The table lists net spin moment per atom, volume per atom and band gap for 13 crystals that contain oxygen. All values were calculated with PBEsol in VASP.

| crystal | net moment per atom (μB) | volume per atom (Å³) | band gap (eV) |
|---|---|---|---|
| Ta2Mn2O7 (Fd-3m) | 0.91 | 12.1 | 1.131 |
| CrFeO3 (R32) | 0.00 | 9.5 | 0.259 |
| CsRe2O6 (Fd-3m) | 0.22 | 15.0 | 0.000 |
| BaCuO3 (P6_3/mmc) | 0.20 | 13.4 | 0.000 |
| V3IrO8 (C2/m) | 0.13 | 9.9 | 0.000 |
| MgFeO2 (R-3m) | 1.00 | 9.4 | 0.000 |
| HfNbV2O8 (P2) | 0.25 | 12.1 | 0.000 |
| HfTiNb2O8 (Pmm2) | 0.04 | 10.3 | 0.000 |
| HfTi2NbO8 (Imm2) | 0.05 | 11.2 | 0.000 |
| ZrHfVGeO8 (I-4) | 0.08 | 10.3 | 0.000 |
| VO2 (P4_2/mnm) | 0.33 | 9.6 | 0.000 |
| Sr2TaFeO6 (P4/mmm) | 0.35 | 12.3 | 0.000 |
| ScAl3Cu2O8 (R-3m) | 0.14 | 10.0 | 0.000 |

CsRe2O6 has the largest volume per atom in the table, 15.0 Å³. The smallest volume per atom belongs to MgFeO2, with 9.4 Å³. Sorting by volume per atom gives no clear order in the net spin moment per atom. Whether all these crystals can be made is not shown by this kind of calculation. Some are known only on paper.